For 13 crystals that contain rhenium, the density and volume per atom come from calculations with PBE in VASP. The table collects them.

```
crystal	structure	density (g/cm³)	volume per atom (Å³)
Ba2ReTe4	P6/mmm	6.2	37.36
YReSe4	P4/mmm	7.2	22.87
ReSb2	CdI2 type	8.9	26.69
ReSb2	P4/mmm	9.3	25.59
ScRe	Pmma	10.9	17.65
LaZn2Re2	I4/mmm	11.5	18.53
RhRe	P6/mmm	13.6	17.63
Re2Te	antifluorite	14.4	19.20
Rh2Re	P6/mmm	15.1	14.37
NbRe2	P6/mmm	15.9	16.21
Re2Sb	Pnnm	16.2	16.91
BeRe2	Pnnm	16.3	12.95
Os2Re	P6/mmm	21.2	14.80
```

Crystals with a larger volume per atom mostly have a lower density. Compare Re2Te with ScRe. The volume per atom is 19.20 Å³ for Re2Te and 17.65 Å³ for ScRe. The density is 14.4 g/cm³ for Re2Te and 10.9 g/cm³ for ScRe, so it is higher for the crystal with the larger volume per atom.

The higher density of Re2Te comes from its heavier atoms. Their mean mass is 166.67 u, against 115.58 u for ScRe. This outweighs the larger volume per atom of Re2Te. The highest density belongs to Os2Re, at 21.2 g/cm³. The lowest belongs to Ba2ReTe4, at 6.2 g/cm³.